### Table of density of states near the Fermi level, work function and net spin moment per atom for films with (001) faces

The table lists the density of states near the Fermi level, work function and net spin moment per atom of 10 films with (001) faces, calculated with PBEsol in Quantum ESPRESSO 7.5.

```
crystal       crystal structure                     film  DOS within 0.2 eV of the Fermi level (states/eV per atom)  work function (eV)  net moment per atom (μB)
CoCu(001)                  P2/m                   14.2 Å                                                       0.92                5.04                      0.83
MnCo2O3(001)                  –  12 Å, Mn at the surface                                                       1.11                3.61                      1.73
FeF2(001)                rutile                    4.2 Å                                                       0.50                4.10                      1.33
FeCo3(001)                    –  14 Å, Fe at the surface                                                       1.13                4.86                      1.92
Cr5S4O6(001)                  –    7 Å, S at the surface                                                       0.34                5.36                      0.67
MoO2(001)              P4_2/mnm                    6.3 Å                                                       0.32                4.63                      0.00
CoCu2(001)               I4/mmm                   16.5 Å                                                       0.85                4.74                      0.56
MgNiO2(001)                   –   8 Å, Ni at the surface                                                       0.36                4.66                      0.42
MnS2(001)                  Pa-3                    8.2 Å                                                       0.45                4.76                      0.55
Ni(001)                     fcc                   12.1 Å                                                       1.65                5.06                      0.68
```

- Crystals with a higher density of states near the Fermi level tend to have a larger net spin moment per atom as well, though not without exception.
- An exception can be seen in MnS2(001) and Cr5S4O6(001). With a density of states near the Fermi level of 0.45 states/eV per atom against 0.34 states/eV per atom, MnS2(001) has the higher density of states near the Fermi level, and still its net spin moment per atom is smaller: 0.55 μB against 0.67 μB for Cr5S4O6(001).
- The largest net spin moment per atom belongs to FeCo3(001), at 1.92 μB. The smallest net spin moment per atom belongs to MoO2(001), at 0.00 μB.